**Table of density of states near the Fermi level and Fermi velocity: crystals that contain palladium**

For this sheet I ran LDA (VWN) calculations in FLEUR MaX-R8.1 on 8 crystals that contain palladium. The table gives the resulting density of states near the Fermi level and Fermi velocity. The structures used here had already been relaxed with LDA. The column of mean atomic mass needs no calculation, since the formula determines it.

```
crystal,structure,DOS within 0.2 eV of the Fermi level (states/eV per atom),mean atomic mass (u),mean Fermi velocity (×10⁵ m/s)
Au2PdPt,P-6m2,0.55,174,6.27
InAgAuPd,F-43m,0.32,132,11.70
Mn2AuPd,Heusler,0.69,103,5.30
Al2AuPd,Heusler,0.21,89,12.47
PdGeAs,half-Heusler,0.53,85,7.28
FePd,CsCl type,1.51,81,2.76
Li2AuPd,Heusler,0.22,79,10.86
NiPdSi2,P4mm,0.27,55,6.52
```

I find the highest density of states near the Fermi level for FePd (1.51 states/eV per atom) and the lowest for Al2AuPd (0.21 states/eV per atom). Crystals with a higher density of states near the Fermi level mostly have a lower Fermi velocity. I note an exception in InAgAuPd and Li2AuPd: InAgAuPd has the higher density of states near the Fermi level (0.32 states/eV per atom, against 0.22 states/eV per atom for Li2AuPd), while its Fermi velocity of 11.70 ×10⁵ m/s is higher than the 10.86 ×10⁵ m/s of Li2AuPd. Split into two groups, the table gives a mean density of states near the Fermi level of 0.40 states/eV per atom for the 5 crystals that contain gold and 0.77 states/eV per atom for all others.